For 8 crystals that contain oxygen, the volume per atom and shear modulus were calculated with MACE-MPA-0, using MACE. The results are given in the table below.

```
crystal             volume per atom (Å³)  shear modulus (GPa)
CaMnSnO4 (Imma)                     14.3                   34
Ba2Ti2S5O (I4/mmm)                  21.0                   43
Ba3RhSbO7 (I4mm)                    15.8                   46
AlIn2BO6 (R32)                      11.7                   53
BeAl2O4 (P2_1/m)                    10.6                   68
Mg5HgO6 (C2/m)                      10.6                   69
ScAlO3 (Imma)                        9.7                   89
ScAl2GaO6 (P-3m1)                   10.3                   97
```

At the upper end of the shear modulus values is ScAl2GaO6, with 97 GPa. At the lower end is CaMnSnO4, with 34 GPa. In most cases, a higher shear modulus goes together with a smaller volume per atom. Comparing Ba2Ti2S5O with CaMnSnO4 shows an exception. The shear modulus of Ba2Ti2S5O is higher (43 GPa against 34 GPa), while its volume per atom is larger (21.0 Å³ against 14.3 Å³).